The table below lists the density and volume per atom of 11 crystals that contain hydrogen, calculated with PBEsol in VASP 6.6.1. Mean atomic masses were obtained from the formulas, not from the calculations.

```json
[
  {"crystal": "LiH3O2", "structure": "Imm2", "density (g/cm³)": 1.6, "mean atomic mass (u)": 6.99, "volume per atom (Å³)": 7.0},
  {"crystal": "SiH8N2F6", "structure": "Fm-3m", "density (g/cm³)": 2.2, "mean atomic mass (u)": 10.48, "volume per atom (Å³)": 7.8},
  {"crystal": "Li3HSe", "structure": "Pm-3m", "density (g/cm³)": 2.8, "mean atomic mass (u)": 20.16, "volume per atom (Å³)": 11.9},
  {"crystal": "HF", "structure": "CsCl type", "density (g/cm³)": 2.8, "mean atomic mass (u)": 10.00, "volume per atom (Å³)": 5.9},
  {"crystal": "K2AuH3", "structure": "P1", "density (g/cm³)": 3.5, "mean atomic mass (u)": 46.37, "volume per atom (Å³)": 22.2},
  {"crystal": "LaAlH6", "structure": "R-3m", "density (g/cm³)": 3.8, "mean atomic mass (u)": 21.49, "volume per atom (Å³)": 9.3},
  {"crystal": "NaHI", "structure": "P4/nmm", "density (g/cm³)": 4.0, "mean atomic mass (u)": 50.30, "volume per atom (Å³)": 20.9},
  {"crystal": "NaAg2H3", "structure": "Cmmm", "density (g/cm³)": 5.3, "mean atomic mass (u)": 40.29, "volume per atom (Å³)": 12.7},
  {"crystal": "VH", "structure": "NiAs type", "density (g/cm³)": 5.6, "mean atomic mass (u)": 25.98, "volume per atom (Å³)": 7.7},
  {"crystal": "LaH3", "structure": "Fm-3m", "density (g/cm³)": 5.7, "mean atomic mass (u)": 35.48, "volume per atom (Å³)": 10.4},
  {"crystal": "LaH3", "structure": "I4/mmm", "density (g/cm³)": 5.7, "mean atomic mass (u)": 35.48, "volume per atom (Å³)": 10.4}
]
```

Split by whether they contain lanthanum, the crystals give mean values of density of 5.1 g/cm³ for the 3 that do and 3.5 g/cm³ for those that do not. There is a tendency for the mean atomic mass to be higher where the density is higher.

This does not hold for VH and K2AuH3. The density of VH is higher (5.6 g/cm³ against 3.5 g/cm³), while its mean atomic mass is lower (25.98 u against 46.37 u). Density is mean atomic mass over volume per atom. The atoms of K2AuH3 are heavier than those of VH, but at 22.2 Å³ against 7.7 Å³ they also occupy more space, so K2AuH3 is less dense.